## Calculated maximum atomic spin moment, work function and surface energy of films with (11-20) faces

The table below gives calculated values of the maximum atomic spin moment, work function and surface energy for 12 films with (11-20) faces. All calculations used PBE as implemented in SIESTA 5.4.2.

| crystal | crystal structure | film | max. spin moment of an atom (μB) | work function (eV) | surface energy (J/m²) |
|---|---|---|---|---|---|
| FePd(11-20) | R-3m | 8.2 Å | 3.165 | 4.2 | 1.788 |
| CoRh(11-20) | R-3m | 4.0 Å | 2.102 | 4.0 | 2.416 |
| Ni2Cu5(11-20) | R-3m | 3.8 Å | 0.661 | 4.2 | 2.131 |
| FeCuSe2(11-20) | P3m1 | 3.9 Å | 3.219 | 5.2 | 0.356 |
| CrSb(11-20) | NiAs type | 4.0 Å | 3.522 | 5.1 | 0.748 |
| NaCrSe2(11-20) | R-3m | 5.7 Å | 3.496 | 4.0 | 0.686 |
| MnTe(11-20) | NiAs type | 4.2 Å | 4.423 | 4.8 | 0.231 |
| FeCo(11-20) | WC type | 3.7 Å | 3.030 | 3.7 | 2.462 |
| CrAgSe2(11-20) | R3m | 3.8 Å | 3.127 | 4.8 | 0.392 |
| MnNiTeSe(11-20) | P3m1 | 5.8 Å | 3.744 | 4.9 | 0.303 |
| TaFeN2(11-20) | P-6m2 | 4.4 Å | 3.172 | 3.7 | 2.108 |
| FeCoNi(11-20) | P3m1 | 8.0 Å | 2.890 | 4.5 | 2.495 |

The maximum atomic spin moment ranges from 0.661 μB for Ni2Cu5(11-20) to 4.423 μB for MnTe(11-20). With few exceptions, the surface energy is lower where the maximum atomic spin moment is larger. Exceptions do occur. CrSb(11-20) has a larger maximum atomic spin moment than FeCuSe2(11-20) (3.522 μB against 3.219 μB), yet its surface energy is higher (0.748 J/m² against 0.356 J/m²).